### Computed Fermi velocity and density of selected crystals that contain lithium

Listed below are the calculated Fermi velocity and density of 12 crystals that contain lithium. The calculations were done with SCAN in VASP 6.6.1. The mean atomic mass is given for reference. It depends only on the formula and was not computed.

| crystal | structure | mean Fermi velocity (×10⁵ m/s) | mean atomic mass (u) | density (g/cm³) |
|---|---|---|---|---|
| LiIn2Pt | Heusler | 12.22 | 107.9 | 10.58 |
| Li2AuSn | F-43m | 11.06 | 82.4 | 8.36 |
| Li2GaAu | F-43m | 11.00 | 70.1 | 8.19 |
| LiAl2Rh | Heusler | 8.70 | 41.0 | 5.12 |
| LiZrPt2 | Heusler | 8.67 | 122.1 | 12.78 |
| Li3Cd | Fm-3m | 8.12 | 33.3 | 3.11 |
| Li3Au | Fm-3m | 7.82 | 54.4 | 6.10 |
| Li2AgSb | Heusler | 6.77 | 60.9 | 5.92 |
| CaLiMg2 | P4/mmm | 5.92 | 23.9 | 1.54 |
| Li3As | Cu3Au type | 4.65 | 23.9 | 2.60 |
| LiZr | CsCl type | 3.37 | 49.1 | 4.30 |
| Li3La | P4/mmm | 1.81 | 39.9 | 2.41 |

The density ranges from 1.54 g/cm³ for CaLiMg2 to 12.78 g/cm³ for LiZrPt2. In most cases, a higher mean atomic mass goes together with a higher density. A comparison of Li2AgSb with Li3Au runs against this tendency: Li2AgSb has a higher mean atomic mass (60.9 u against 54.4 u), and yet its density, 5.92 g/cm³, is lower than the 6.10 g/cm³ of Li3Au.